# Crystals of space group P-6m2: calculated density, formation energy, minimum optical phonon frequency and mean nearest-neighbour distance

Calculations with PET-MAD-S 1.6 in UPET supplied the density, formation energy, minimum optical phonon frequency and mean nearest-neighbour distance shown here for 10 crystals of space group P-6m2.

```
crystal     density (g/cm³)  formation energy (eV/atom)  min. optical phonon at Γ (cm⁻¹)  mean nearest-neighbour distance (Å)
KSr2AsI2                3.9                      -1.692                            43.39                                 3.31
ScZn2Te3Cl              5.8                      -0.712                          -100.07                                 2.77
Ba2Ag2SeC               6.3                      -0.178                            26.40                                 2.75
ScZn2Te3H               6.4                      -0.551                            49.53                                 2.67
Y2Cl3F3                 4.2                      -3.143                          -149.39                                 2.55
Nb4AlSiN2               6.9                      -0.805                            89.96                                 2.34
Sc3InN4                 4.6                      -1.574                           138.44                                 2.15
HfVN2                  10.7                      -1.518                           192.08                                 2.14
V6AlSiC4                5.3                      -0.626                            85.03                                 2.12
VWC2                    9.4                      -0.255                           221.35                                 2.04
```

Across the table, minimum optical phonon frequency mostly falls as mean nearest-neighbour distance increases, so a larger mean nearest-neighbour distance tends to mean a lower minimum optical phonon frequency. Consider KSr2AsI2 and Y2Cl3F3. Although the mean nearest-neighbour distance of KSr2AsI2 is larger (3.31 Å against 2.55 Å), its minimum optical phonon frequency is higher: 43.39 cm⁻¹ against -149.39 cm⁻¹. Imaginary phonon frequencies are listed here as negative numbers. Where one appears, the structure is not stable in this form.